# Calculated density, maximum atomic spin moment, degree of spin polarisation near the Fermi level and density of states near the Fermi level across crystals of space group P4/mmm

We run VASP 6.6.1 with PBE on 12 crystals of space group P4/mmm and report their calculated density, maximum atomic spin moment, degree of spin polarisation near the Fermi level and density of states near the Fermi level in the table.

```
crystal    density (g/cm³)  max. spin moment of an atom (μB)  degree of spin polarisation (%)  DOS within 0.2 eV of the Fermi level (states/eV per atom)
Mn6Cd2CN              7.41                             3.146                            24.44                                                       0.70
Mn6GePb               9.14                             2.411                            28.89                                                       0.98
MnZn2Cu               7.80                             2.833                            33.39                                                       0.50
Lu2VCrO6              8.31                             2.542                            34.08                                                       0.32
Mn2ZnNi               7.38                             3.389                            45.07                                                       0.72
Fe6NiCu               8.11                             2.604                            47.94                                                       0.93
Mn2ZnCd               7.67                             3.284                            62.41                                                       0.83
Ni2PdPt              13.05                             0.771                            67.21                                                       1.51
MnCo7                 8.59                             3.007                            69.69                                                       1.25
CoPd                 10.33                             1.908                            77.39                                                       1.26
Sr2MnCrO6             5.51                             2.800                            97.28                                                       0.42
LuTiAl2O6             6.35                             0.985                           100.00                                                       0.31
```

Crystals with a higher density of states near the Fermi level mostly have a higher density as well. Mn2ZnNi and Lu2VCrO6 run against this tendency: Mn2ZnNi has the higher density of states near the Fermi level of the two (0.72 states/eV per atom against 0.32 states/eV per atom), yet its density, 7.38 g/cm³, is lower than that of Lu2VCrO6, 8.31 g/cm³. The density ranges from 5.51 g/cm³ for Sr2MnCrO6 to 13.05 g/cm³ for Ni2PdPt.